### Calculated band gaps for crystals of three elements

The table lists 9 crystals of three elements together with their band gaps, as calculated with PBE0 in VASP. For the geometry, we relied on structures relaxed earlier with PBE. We did not calculate the mean atomic mass. It is simply worked out from the formula.

```
crystal     structure  band gap (eV)  mean atomic mass (u)
Si3SnO8            C2          6.046                 27.58
GaAlN2          P-4m2          4.677                 31.18
Si6GeSn           R3m          1.374                 44.98
ZrPtSn   half-Heusler          1.973                135.00
MgSnN2           P3m1          1.335                 42.76
ZrTiO4         I4_1md          4.592                 33.85
Sr3SbN          Pm-3m          1.699                 79.73
Al5BP6           P31m          2.787                 27.63
TaNbP2             C2          0.000                 83.95
```

- Si3SnO8 comes out on top for band gap with 6.046 eV, while TaNbP2 sits at the bottom with 0.000 eV.
- As a rough rule here, the larger the band gap, the lower the mean atomic mass.
- A case that breaks the pattern is ZrPtSn next to MgSnN2. Its band gap is larger, 1.973 eV compared with 1.335 eV, and still its mean atomic mass is higher, 135.00 u compared with 42.76 u.